For 14 crystals of space group Pm, the table reports the effective hole mass, bulk modulus, minimum direct gap and volume per atom, computed at the PBEsol level in VASP 6.6.1.

<table>
<tr><th>crystal</th><th>hole mass (mₑ)</th><th>bulk modulus (GPa)</th><th>minimum direct gap (eV)</th><th>volume per atom (Å³)</th></tr>
<tr><td>AlGa2In3P6</td><td>0.2</td><td>75.16</td><td>1.106</td><td>22.65</td></tr>
<tr><td>CdGeH2O4</td><td>1.5</td><td>136.77</td><td>1.474</td><td>8.93</td></tr>
<tr><td>ScAlIn2N4</td><td>0.5</td><td>150.51</td><td>0.975</td><td>13.82</td></tr>
<tr><td>Al8SbAs7</td><td>0.3</td><td>69.23</td><td>1.173</td><td>23.64</td></tr>
<tr><td>Si5SnC6</td><td>0.6</td><td>202.63</td><td>1.094</td><td>11.18</td></tr>
<tr><td>K2Y2S3O</td><td>0.6</td><td>43.06</td><td>2.192</td><td>23.31</td></tr>
<tr><td>Al3InN4</td><td>0.7</td><td>182.25</td><td>2.073</td><td>11.61</td></tr>
<tr><td>Mg2Zn2Te3Se</td><td>0.3</td><td>43.83</td><td>0.749</td><td>28.96</td></tr>
<tr><td>Al3InP4</td><td>0.4</td><td>81.33</td><td>1.659</td><td>21.58</td></tr>
<tr><td>GeSnS2</td><td>0.2</td><td>45.22</td><td>0.832</td><td>21.23</td></tr>
<tr><td>ZnCd3Se4</td><td>0.2</td><td>54.48</td><td>0.588</td><td>26.68</td></tr>
<tr><td>Al2B2PN3</td><td>0.4</td><td>203.04</td><td>1.535</td><td>9.73</td></tr>
<tr><td>CsRbGe2I6</td><td>0.7</td><td>8.50</td><td>2.265</td><td>41.75</td></tr>
<tr><td>MgZnCd2S4</td><td>0.5</td><td>63.38</td><td>1.640</td><td>22.79</td></tr>
</table>

A larger volume per atom goes, for most of the crystals, with a lower bulk modulus. Al8SbAs7 and GeSnS2 run against the tendency: with a volume per atom of 23.64 Å³ against 21.23 Å³, Al8SbAs7 has the larger volume per atom, whereas its bulk modulus, 69.23 GPa against 45.22 GPa, is higher. The 3 crystals that contain nitrogen have a mean bulk modulus of 178.60 GPa, compared with 74.87 GPa for the others.